This table lists the band gaps of 8 crystals that contain beryllium, which I calculated with PBE0 in VASP. I took the crystal structures as relaxed with PBE and did not relax them again. The mean atomic mass follows from the chemical formula alone, so it is not a computed result.

```
crystal            band gap (eV)  mean atomic mass (u)
BeCd2Se2S (I-4m2)          2.825                  70.6
BeTe (wurtzite)            3.616                  68.3
BeSe (wurtzite)            4.924                  44.0
BeS (wurtzite)             5.444                  20.5
BeO (P4_2/mnm)             9.682                  12.5
BeO (zinc blende)          9.386                  12.5
BeO (rock salt)           10.910                  12.5
BeO (wurtzite)            10.075                  12.5
```

In this table BeO (rock salt) reaches the largest band gap, 10.910 eV, while BeCd2Se2S has the smallest band gap, 2.825 eV. Crystals with a higher mean atomic mass mostly have a smaller band gap.